# Volume per atom and density of crystals that contain molybdenum

The table below lists the volume per atom and density of 10 crystals that contain molybdenum, all calculated with PBE+D3(BJ) in VASP 6.6.1.

| crystal | structure | volume per atom (Å³) | density (g/cm³) |
|---|---|---|---|
| MoSnS4 | C2/m | 19.996 | 4.746 |
| NbMo3Se8 | Pmm2 | 19.961 | 7.019 |
| MoN | NiAs type | 9.858 | 9.261 |
| Mo2TeSe2S | P-3m1 | 20.111 | 7.011 |
| V2Mo2Te5Se3 | Pm | 21.817 | 7.413 |
| Mo4Te7Se | Pm | 23.703 | 7.916 |
| WMoP2Br2 | P-6m2 | 17.956 | 7.731 |
| WMoSe2S2 | R3m | 18.506 | 7.505 |
| Ta2WMoS8 | P3m1 | 18.080 | 6.874 |
| MoTeS | R3m | 20.135 | 7.027 |

MoN tops the list for density with 9.261 g/cm³, while MoSnS4 comes last with 4.746 g/cm³. Knowing the density of a crystal here says little about its volume per atom. Mean atomic mass over volume per atom: that is all density is. In units of u and Å³, a factor of 1.6605 converts the ratio to g/cm³.